**Computed density and mean nearest-neighbour distance of crystals that contain cadmium**

Here we have 11 crystals that contain cadmium, and the table gives their density and mean nearest-neighbour distance as we calculate them with PET-OMat-S in UPET. One column is not a calculated result: the mean atomic mass, which we read off the formula.

\begin{tabular}{lrrrr}
\hline
crystal & structure & density (g/cm³) & mean atomic mass (u) & mean nearest-neighbour distance (Å) \\
\hline
MnCd3O4 & Pm-3m & 7.18 & 57 & 2.362 \\
Cd7Te3Se3S & Cm & 6.61 & 103 & 2.786 \\
HgCdTe2 & P-4m2 & 6.43 & 142 & 2.875 \\
CdCu3O4 & P3m1 & 5.95 & 46 & 1.989 \\
Zn3CdTe2SeS & Cm & 5.17 & 84 & 2.516 \\
CdAl2O4 & spinel & 5.02 & 33 & 1.986 \\
MgCd2Te3 & Cmc2\_1 & 4.90 & 105 & 2.837 \\
Zn5CdSe2S4 & P3m1 & 4.51 & 60 & 2.389 \\
Zn3CdSeS3 & R3m & 4.48 & 60 & 2.412 \\
Mg2ZnCd2Se2S3 & Cm & 3.94 & 59 & 2.479 \\
Mg5CdTe5Se & P31m & 3.93 & 79 & 2.735 \\
\hline
\end{tabular}

The mean nearest-neighbour distance runs from 1.986 Å for CdAl2O4 up to 2.875 Å for HgCdTe2. If we compare any two crystals, the one with the higher mean atomic mass most often has the larger mean nearest-neighbour distance as well. One exception shows up with Zn5CdSe2S4 and Mg2ZnCd2Se2S3: Zn5CdSe2S4 has the higher mean atomic mass (60 u against 59 u), and still its mean nearest-neighbour distance is smaller, 2.389 Å against 2.479 Å.